### Crystals of space group P4/mmm that contain oxygen: band gaps

The table lists the band gaps of 10 crystals of space group P4/mmm that contain oxygen, calculated with HSE06 in VASP. Before these calculations, the structures were relaxed with PBE, which is a different method. The calculations do not provide the mean atomic mass. It is obtained from the formula of each crystal.

```
crystal,band gap (eV),mean atomic mass (u)
Ba2Hf3PbO9,4.570,77.42
SrHf2PbO6,4.322,74.78
Ba3Zr2SnO9,3.752,57.14
CaZr2SnO6,3.745,43.72
La2LuAlO6,3.682,57.58
BaHfAl2O6,3.366,46.58
BaZrAl2O6,2.975,37.85
CaTi2SnO6,2.666,35.05
Ca2ScNbO6,2.480,31.40
BaTiAl2O6,1.264,33.52
```

Of all crystals listed, Ba2Hf3PbO9 has the largest band gap (4.570 eV), while BaTiAl2O6 has the smallest band gap (1.264 eV). In most cases, the crystals with the larger band gap also have the higher mean atomic mass. The tendency does not hold for Ba3Zr2SnO9 and La2LuAlO6. Although Ba3Zr2SnO9 has a larger band gap, 3.752 eV compared with 3.682 eV, its mean atomic mass of 57.14 u is lower than the 57.58 u of La2LuAlO6.